For 10 crystals that contain zirconium, the elastic constant C44, shear modulus and mean nearest-neighbour distance were calculated with SevenNet-l3i5 using SevenNet, and the values are given below.

```
crystal      structure  C44 (GPa)  shear modulus (GPa)  mean nearest-neighbour distance (Å)
Zr4HfO10          I4/m       61.1                 95.6                                2.213
ZrHfTaN3          P3m1      119.6                 91.2                                2.221
Zr3Mo3Si2C4      P-3m1      122.3                 91.1                                2.287
ZrRh3B2         P6/mmm       91.2                 66.7                                2.315
ZrIr3B2         P6/mmm      108.4                 76.9                                2.363
ZrFeP            P-62m      105.5                 66.1                                2.481
ZrCdCu2Se4       I-42m       15.8                 11.1                                2.507
Zr2GaNi8Ag         R3m       43.0                 51.7                                2.532
Zr4CuHg         P4/mmm       43.1                 21.1                                2.999
Zr6BiSb          P-6m2       11.3                 17.3                                3.114
```

Of all entries, Zr4HfO10 has the highest shear modulus, at 95.6 GPa, while ZrCdCu2Se4 has the lowest, at 11.1 GPa. A tendency is seen for the mean nearest-neighbour distance to fall as the shear modulus rises: a higher shear modulus mostly goes with a smaller mean nearest-neighbour distance. An exception is found in Zr4CuHg and ZrCdCu2Se4: the shear modulus of Zr4CuHg is higher (21.1 GPa against 11.1 GPa), yet its mean nearest-neighbour distance is larger (2.999 Å against 2.507 Å).